# Table of elastic constant C12, volume per atom, transverse speed of sound and shear modulus for crystals that contain phosphorus

The table lists the elastic constant C12, volume per atom, transverse speed of sound and shear modulus of 12 crystals that contain phosphorus. All values were calculated with MACE-MPA-0 in MACE.

| crystal | structure | C12 (GPa) | volume per atom (Å³) | transverse speed of sound (km/s) | shear modulus (GPa) |
|---|---|---|---|---|---|
| CsNiP3O9 | R3 | 33 | 16.58 | 3.1 | 30.2 |
| Be2SiSnP4 | I-4 | 57 | 18.34 | 3.8 | 46.8 |
| Al6As3P2N | P31m | 68 | 19.67 | 3.2 | 33.7 |
| Hf4BiAsP2 | P-6m2 | 79 | 20.09 | 2.6 | 72.3 |
| Al4AsP3 | R3m | 65 | 21.29 | 4.0 | 42.0 |
| Ca3PN | Pm-3m | 37 | 21.31 | 4.3 | 48.0 |
| SnP2 | Pa-3 | 29 | 21.44 | 2.8 | 35.9 |
| CsV2P2 | I4/mmm | 32 | 22.42 | 2.4 | 26.2 |
| BaAl2P2 | P6_3/mmc | 42 | 24.28 | 3.4 | 40.7 |
| TlAuP2 | R3m | 52 | 24.63 | 1.2 | 10.4 |
| In4SbP2N | R3m | 44 | 25.76 | 1.9 | 19.2 |
| K2Ca2AsP | P4mm | 7 | 31.90 | 2.1 | 10.1 |

Hf4BiAsP2 has the highest shear modulus in the table, 72.3 GPa. K2Ca2AsP has the lowest, 10.1 GPa. In most cases, a higher shear modulus comes with a higher transverse speed of sound. An exception is Hf4BiAsP2. Its shear modulus of 72.3 GPa is higher than the 40.7 GPa of BaAl2P2. Its transverse speed of sound of 2.6 km/s is lower than the 3.4 km/s of BaAl2P2.